For 13 films that contain aluminium I calculated the minimum direct gap, ionisation energy and surface energy with r2SCAN, using the unnamed plane-wave code, and collected the results in the table below.

| crystal | crystal structure | film | minimum direct gap (eV) | ionisation energy (eV) | surface energy (J/m²) |
|---|---|---|---|---|---|
| Al2Ga2InSb5(11-20) | R3m | 4.4 Å | 1.7 | 5.2 | 0.45 |
| AlGaTeO6(100) | P-42_1m | 6.9 Å | 1.8 | 8.1 | 1.53 |
| NbAlO4(010) | Pbcn | 11.3 Å | 3.2 | 7.1 | 1.20 |
| AlGa3As2P2(010) | Cm | 9.8 Å | 1.6 | 5.5 | 0.84 |
| AlGa2In2P5(010) | Cm | 7.9 Å | 1.8 | 5.6 | 0.81 |
| AlInO3(11-20) | R3c | 10.4 Å | 2.4 | 6.8 | 1.52 |
| Sc4AlGaN6(010) | C2/m | 9.2 Å | 1.4 | 3.6 | 2.74 |
| AlGa2N3(100) | Imm2 | 4.7 Å | 1.9 | 5.6 | 2.28 |
| AlGa4As3P2(100) | I-4m2 | 7.9 Å | 1.8 | 5.4 | 0.80 |
| ZnAlNO(100) | Pca2_1 | 8.2 Å | 2.3 | 5.7 | 1.71 |
| Li3Al2GaO6(010) | C2/m | 8.5 Å | 4.1 | 6.3 | 2.17 |
| Al4Sb3As(11-20) | R3m | 6.4 Å | 0.4 | 5.3 | 0.69 |
| ScAlN2(110) | P4/mmm | 15.0 Å | 1.5 | 3.7 | 1.11 |

On the whole, minimum direct gap and ionisation energy rise together here. Where the minimum direct gap is larger, the ionisation energy is usually higher as well. Compare ZnAlNO(100) with AlGaTeO6(100). Although ZnAlNO(100) has the larger minimum direct gap, 2.3 eV against 1.8 eV, its ionisation energy of 5.7 eV is lower than that of AlGaTeO6(100), 8.1 eV. Likewise, ScAlN2(110) does not follow the pattern when compared with Al4Sb3As(11-20). Its minimum direct gap is larger, at 1.5 eV against 0.4 eV, while its ionisation energy, at 3.7 eV, is lower than that of Al4Sb3As(11-20), which is 5.3 eV.